Calculated lattice parameter a, formation energy and shear modulus of crystals of space group P-43m that contain antimony

Here we collect 10 crystals of space group P-43m that contain antimony together with their lattice parameter a, formation energy and shear modulus. Every value was calculated with PET-OMat-S, using UPET.

<table>
<tr><th>crystal</th><th>a (Å)</th><th>formation energy (eV/atom)</th><th>shear modulus (GPa)</th></tr>
<tr><td>Zr4Co4Sb3P</td><td>6.004</td><td>−0.7717</td><td>82</td></tr>
<tr><td>Zr4Co4Bi3Sb</td><td>6.196</td><td>−0.4990</td><td>72</td></tr>
<tr><td>LuY3Ni4Sb4</td><td>6.331</td><td>−0.8978</td><td>60</td></tr>
<tr><td>Ti4CoIr3Sb4</td><td>6.113</td><td>−0.7515</td><td>58</td></tr>
<tr><td>Al4SbAs3</td><td>5.860</td><td>−0.3722</td><td>36</td></tr>
<tr><td>Ga4SbAs3</td><td>5.875</td><td>−0.2614</td><td>35</td></tr>
<tr><td>AlGa3Sb4</td><td>6.220</td><td>−0.1414</td><td>30</td></tr>
<tr><td>In4SbAs3</td><td>6.306</td><td>−0.1905</td><td>23</td></tr>
<tr><td>In4Sb3As</td><td>6.527</td><td>−0.1325</td><td>19</td></tr>
<tr><td>GaIn3Sb4</td><td>6.534</td><td>−0.1098</td><td>18</td></tr>
</table>

The shear modulus is highest for Zr4Co4Sb3P, at 82 GPa, and lowest for GaIn3Sb4, at 18 GPa. On the whole, the shear modulus is lower where the formation energy is higher, although this is a tendency and not a strict rule. Zr4Co4Sb3P and LuY3Ni4Sb4 go against the tendency. Although the formation energy of Zr4Co4Sb3P is higher (−0.7717 eV/atom versus −0.8978 eV/atom), its shear modulus is higher than that of LuY3Ni4Sb4 (82 GPa versus 60 GPa).